# Carbon interstitials: defect formation energy and maximum shift of a host atom

The table lists the defect formation energy and maximum shift of a host atom of 16 carbon interstitials, calculated with PBEsol in VASP.

| crystal | crystal structure | defect | defect formation energy (eV) | max. shift of a host atom (Å) |
|---|---|---|---|---|
| TlMo3Te3 | P6_3/m | C interstitial, cell of 29 atoms | 2.1 | 0.1 |
| TiSiC2 | R3m | C interstitial, cell of 29 atoms | 1.5 | 0.4 |
| Au | fcc | C interstitial, cell of 28 atoms | 4.4 | 0.1 |
| CuPd3 | I4/mmm | C interstitial, cell of 33 atoms | 0.8 | 0.1 |
| TaVN2 | P-6m2 | C interstitial, cell of 37 atoms | 5.5 | 0.7 |
| Si5SnC6 | P3m1 | C interstitial, cell of 49 atoms | 5.6 | 0.5 |
| MgCO3 | R-3c | C interstitial, cell of 31 atoms | 5.7 | 0.7 |
| ZrTiH4 | C2/m | C interstitial, cell of 25 atoms | 1.6 | 0.1 |
| TaMoN2 | P-3m1 | C interstitial, cell of 37 atoms | 6.2 | 0.3 |
| TaC | P6_3mc | C interstitial, cell of 37 atoms | 1.6 | 1.6 |
| Al2Fe | I4/mmm | C interstitial, cell of 28 atoms | 2.5 | 0.4 |
| Ce | fcc | C interstitial, cell of 28 atoms | 0.4 | 0.1 |
| Ti8N5 | P-4m2 | C interstitial, cell of 27 atoms | -1.7 | 2.9 |
| ZrHf3N4 | Pmmm | C interstitial, cell of 33 atoms | 4.4 | 1.4 |
| InAg3 | Cu3Au type | C interstitial, cell of 33 atoms | 3.8 | 0.2 |
| Zr2Hf2C3N | R-3m | C interstitial, cell of 33 atoms | 4.4 | 0.6 |

Splitting the table gives a mean maximum shift of a host atom of 1.2 Å for the 5 crystals that contain nitrogen and 0.4 Å for all others. Here the defect formation energy shows no consistent relation to the maximum shift of a host atom.